Using VASP 6.6.1 at the PBEsol level, we computed the heat capacity at 300 K and longitudinal speed of sound of 17 crystals of three elements. The table collects these results.

```
crystal,structure,isobaric heat capacity at 300 K (J/(K·mol of atoms)),longitudinal speed of sound (km/s)
TiNbRu2,Heusler,24.39,6.0
Cu2ICl,P-4m2,24.37,3.6
AlWB,Cmcm,19.62,6.5
ScAlN2,P3m1,17.28,8.6
RbKCl2,P4/mmm,25.79,3.5
InAlN2,I-42d,17.55,7.1
CaCd3O4,Pm-3m,22.50,5.6
ZrNi2Sn,Heusler,25.11,5.1
PdPtAs4,P2_1/c,23.51,5.1
Ni8WMo,P4/m,23.99,6.0
Cd3HgTe4,P-43m,24.45,3.1
ZrSnSe4,I-4,23.98,2.1
Y2AgAu,Heusler,25.51,3.8
SrCaS2,P4/mmm,23.84,5.8
Li2CuSn,F-43m,23.04,4.5
AgInTe2,I-42d,24.39,3.3
LaB2C2,P4/mbm,14.63,7.9
```

In most cases, the crystal with the higher heat capacity at 300 K has the lower longitudinal speed of sound. The tendency does not hold for ZrNi2Sn and ZrSnSe4. The heat capacity at 300 K of ZrNi2Sn is higher, 25.11 J/(K·mol of atoms) against 23.98 J/(K·mol of atoms), but its longitudinal speed of sound, 5.1 km/s, is higher than that of ZrSnSe4, 2.1 km/s.